Calculated Young's modulus, bulk modulus and formation energy for crystals that contain tungsten

For 16 crystals that contain tungsten, the table gives the Young's modulus, bulk modulus and formation energy as calculated in UPET 0.3.1 at the PET-MAD-S 1.6 level.

```
crystal,structure,Young's modulus (GPa),bulk modulus (GPa),formation energy (eV/atom)
NbW6,Fmmm,281.77,213.0,-0.016
Nb3WSi2,C2,282.49,179.6,-0.511
W2SiB,P-6m2,352.62,241.7,-0.104
YW6P4Cl4,P-1,80.97,58.1,-0.455
WMoSi3Ge,Amm2,378.54,191.3,-0.266
NbW2CN2,Pm,358.28,289.5,-0.437
WMoSi4,P4/nmm,411.65,196.4,-0.390
NbWSi4,F222,327.29,188.2,-0.365
WMoB4,R3m,455.58,254.9,-0.410
Ti2TaWN2,P4mm,216.94,191.2,-0.624
Hf3W4Si5,Cm,177.17,162.4,-0.065
TaWMo4,Cmme,247.92,184.5,-0.035
NbW2MoSi6Ge2,Pm,363.46,177.9,-0.275
Nb3W2,Fmmm,152.70,149.7,-0.021
Ta3WMo4N4,P4mm,358.78,256.2,-0.709
W3MoSi8,Cmmm,406.74,200.2,-0.350
```

No clear trend links the bulk modulus to the formation energy across these crystals. NbW6 has the highest formation energy in the table, -0.016 eV/atom, and Ta3WMo4N4 has the lowest formation energy, -0.709 eV/atom. The 3 crystals that contain nitrogen have a mean formation energy of -0.590 eV/atom, the others a mean of -0.251 eV/atom. WMoSi3Ge and Ti2TaWN2 have nearly the same bulk modulus, 191.3 GPa and 191.2 GPa, but clearly different formation energies: -0.266 eV/atom and -0.624 eV/atom. Not all of these crystals are necessarily possible to make, and calculations of this kind cannot decide this. Some exist only on paper.